For 6 crystals that contain titanium, the energies of the first bright exciton were calculated with HSE06+BSE using VASP, and the results are collected in the table below. Structural relaxation was carried out separately, using HSE06, before the properties were calculated. The calculations do not produce the mean atomic mass, which is determined by the formula of each crystal.

```
crystal	structure	mean atomic mass (u)	first bright exciton (eV)
TiO2	I4_1/amd	27	3.67
TiSiO4	P2_1	23	4.02
TiGeO4	I-4m2	31	3.75
TiO2	Fd-3m	27	3.79
HfTiO4	I4_1md	48	3.59
TiSiO4	F-43m	23	4.10
```

On the whole, the mean atomic mass tends to fall as the energy of the first bright exciton rises. TiGeO4 and TiO2 (I4_1/amd) go against this tendency. TiGeO4 has the higher energy of the first bright exciton (3.75 eV against 3.67 eV), yet its mean atomic mass is higher (31 u against 27 u). The highest energy of the first bright exciton in the table belongs to TiSiO4 (F-43m), at 4.10 eV, and the lowest to HfTiO4, at 3.59 eV.